Calculated minimum direct gap, ionisation energy and mean nearest-neighbour distance of films that contain oxygen

The table collects calculated minimum direct gap, ionisation energy and mean nearest-neighbour distance for 10 films that contain oxygen. The method was PBEsol, and the program VASP 6.6.1.

\begin{tabular}{lrrrrr}
\hline
crystal & crystal structure & film & minimum direct gap (eV) & ionisation energy (eV) & mean nearest-neighbour distance (Å) \\
\hline
MgCd2O3(11-20) & P3m1 & 5.1 Å & 1.27 & 5.53 & 2.01 \\
ZnSnO3(001) & C2/m & 17.7 Å & 1.35 & 7.73 & 1.95 \\
Mg2Pt3O8(0001) & R-3m & 4.8 Å & 1.60 & 4.38 & 1.94 \\
ZrTiO4(100) & C2/m & 10.1 Å & 2.13 & 6.03 & 1.96 \\
TiO2(110) & P4\_2/mnm & 6.5 Å & 2.37 & 7.53 & 1.85 \\
TaNO(100) & C2/m & 12.4 Å & 2.40 & 6.92 & 1.93 \\
ZrHfO4(010) & Pmmn & 8.9 Å & 3.12 & 5.13 & 2.05 \\
Sc2O3(0001) & P-3m1 & 5.6 Å & 3.92 & 7.10 & 2.11 \\
CaHfO2F2(11-20) & R3m & 7.4 Å & 4.21 & 5.70 & 2.07 \\
Al2O3(100) & C2/m & 17.2 Å & 4.56 & 6.86 & 1.79 \\
\hline
\end{tabular}

Knowing the mean nearest-neighbour distance of a crystal in this table tells us little about its ionisation energy.